Table of change in volume per atom and distance to the site's neighbours for point defects in crystals that contain nickel

This table holds the change in volume per atom and distance to the site's neighbours of 9 point defects in crystals that contain nickel. The numbers come from MACE-MPA-0 calculations run in MACE.

| crystal | crystal structure | defect | change in volume (%) | mean distance to neighbours (Å) |
|---|---|---|---|---|
| Nb2Ni | I4/mcm | Mo-doped, cell of 24 atoms | -0.82 | 3.00 |
| Al7Ni | I4/mmm | 14.3% Ga | 1.10 | 2.88 |
| Al5Ni3 | P4/mmm | 8.33% Au | 2.44 | 2.81 |
| ZnNiSn2 | P-3m1 | 11.1% Ag, −2% biaxial strain in the (0001) plane | 0.65 | 2.81 |
| TiNiSi2 | Pmmm | 25% Ta, +1.5% biaxial strain in the (010) plane | 1.17 | 2.67 |
| AlNiCu | P3m1 | 25% Ge | 0.87 | 2.62 |
| MnFe2Ni9 | Cmmm | Cu-doped, cell of 24 atoms | 0.55 | 2.53 |
| FeNi6Pt | P4/mmm | Co-doped, cell of 32 atoms | -1.33 | 2.52 |
| NiO | rock salt | Sb-doped, cell of 32 atoms | 3.32 | 2.24 |

Knowing the distance to the site's neighbours of a crystal in this table does not help you guess its change in volume per atom. The distance to the site's neighbours of Cu-doped MnFe2Ni9 is 2.53 Å. That of Co-doped FeNi6Pt is 2.52 Å, almost the same. Still, their change in volume per atom values differ clearly: 0.55 % and -1.33 %.